Data set: iron vacancies and their maximum shift of a host atom, defect formation energy and outward shift of the neighbours

The table lists 17 iron vacancies together with their maximum shift of a host atom, defect formation energy and outward shift of the neighbours. All values were calculated with PBEsol in the unnamed code.

```
crystal	crystal structure	defect	max. shift of a host atom (Å)	defect formation energy (eV)	mean outward shift of neighbours (Å)
FeS2	Pnnm	Fe vacancy, cell of 47 atoms	0.066	3.495	0.04
Fe	bcc	Fe vacancy, cell of 31 atoms	0.061	2.510	-0.06
FeAs2	Pnnm	Fe vacancy, cell of 23 atoms	0.105	2.392	-0.04
Al2Fe	Fddd	Fe vacancy, cell of 47 atoms	0.127	2.391	0.00
ZrFe2	cubic Laves	Fe vacancy, cell of 23 atoms	0.024	2.361	-0.01
FeNi3B4	Pm	Fe vacancy, cell of 31 atoms	0.112	2.340	0.01
BiFeO3	R3c	Fe vacancy, cell of 39 atoms	0.273	2.224	0.17
Fe7Ni	Cmmm	Fe vacancy (site 4 of 4), cell of 31 atoms	0.062	2.135	-0.05
FeNiB2	Amm2	Fe vacancy, cell of 23 atoms	0.094	1.857	0.00
Fe2Ni	Immm	Fe vacancy, cell of 26 atoms	0.122	1.813	-0.03
FePI	Pmn2_1	Fe vacancy, cell of 23 atoms	0.277	1.681	0.23
InFe3O6	R3	Fe vacancy (site 1 of 3), cell of 39 atoms	0.296	1.278	0.13
Zr2Fe	I4/mcm	Fe vacancy, cell of 23 atoms	0.034	1.210	0.02
Al5Fe3	P4/mmm	Fe vacancy (site 1 of 2), cell of 31 atoms	0.079	0.863	-0.06
FeTe2	Pnnm	Fe vacancy, cell of 23 atoms	0.052	0.681	0.02
Fe3Sn	Fm-3m	Fe vacancy (next to 4 Fe and 4 Sn), cell of 31 atoms	0.210	0.154	-0.08
NbFeF6	Fm-3m	Fe vacancy, cell of 31 atoms	0.106	-1.500	0.11
```

The highest defect formation energy in the table belongs to the Fe vacancy in FeS2, at 3.495 eV. The lowest belongs to the Fe vacancy in NbFeF6, at -1.500 eV. Does the defect formation energy follow the maximum shift of a host atom? For these crystals, no clear pattern emerges. For the Fe vacancy in FeAs2 and the Fe vacancy in NbFeF6, the maximum shift of a host atom is almost the same, at 0.105 Å and 0.106 Å. The defect formation energy is clearly different. It is 2.392 eV for the Fe vacancy in FeAs2 and -1.500 eV for the Fe vacancy in NbFeF6. The defects have no net charge. Atoms removed or added are exchanged with the pure elements.